## Crystals that contain oxygen: calculated maximum atomic spin moments

The values of maximum atomic spin moments below were calculated, not measured. They cover 11 crystals that contain oxygen and were obtained with r2SCAN in VASP. These calculations start from structures already relaxed with PBE+U. The mean atomic mass comes directly from the formula, not from the calculations.

\begin{tabular}{lrr}
\hline
crystal & max. spin moment of an atom (μB) & mean atomic mass (u) \\
\hline
BaLaNiO4 (Cmcm) & 1.1 & 57 \\
Rb2CrPd3O6 (R-3m) & 2.8 & 53 \\
Sr2MnReO6 (Fm-3m) & 4.4 & 51 \\
CsNiAsO4 (Pna2\_1) & 1.7 & 47 \\
Cr4Cu3PbO12 (R-3) & 2.6 & 40 \\
NaMn3Ru4O12 (Im-3) & 3.9 & 39 \\
RbNa2CrO3 (Pnma) & 2.9 & 33 \\
Mn2Ni2O7 (Fd-3m) & 4.0 & 31 \\
Sc2Mn3O8 (Cmce) & 3.7 & 29 \\
LiFeGeO4 (P6\_222) & 4.1 & 28 \\
Ca2V2O7 (P-1) & 0.0 & 27 \\
\hline
\end{tabular}

- For the maximum atomic spin moment, Ca2V2O7 marks the low end of the table and Sr2MnReO6 the high end.
- In these data, the mean atomic mass does not follow the maximum atomic spin moment in any clear way.
- For the 4 crystals that contain manganese, the mean maximum atomic spin moment is 4.0 μB. For the rest it is 2.2 μB.